Table: density and lattice parameter a, crystals of space group Pa-3

Table of density and lattice parameter a, calculated with r2SCAN in VASP, covering 7 crystals of space group Pa-3. The column of mean atomic mass was worked out from the formulae, not calculated.

| crystal | mean atomic mass (u) | density (g/cm³) | a (Å) |
|---|---|---|---|
| N | 14.01 | 1.0 | 5.67 |
| ZnO2 | 32.46 | 5.6 | 4.88 |
| CdO2 | 48.14 | 6.3 | 5.33 |
| SnO2 | 50.24 | 7.5 | 5.11 |
| PtAs2 | 114.97 | 10.6 | 6.01 |
| PdSb2 | 116.65 | 8.4 | 6.52 |
| AuSb2 | 146.83 | 9.6 | 6.73 |

Of all entries, PtAs2 shows the highest density (10.6 g/cm³) and N the lowest (1.0 g/cm³). Where the density is higher, the mean atomic mass tends to be higher as well.

PtAs2 goes against this: its density is higher than that of PdSb2 (10.6 g/cm³ against 8.4 g/cm³), yet its mean atomic mass of 114.97 u is lower than the 116.65 u of PdSb2. Density is mean atomic mass over volume per atom. The atoms of PdSb2 are heavier than those of PtAs2, but they occupy 23.1 Å³ each against 18.1 Å³, and that is why PdSb2 comes out less dense.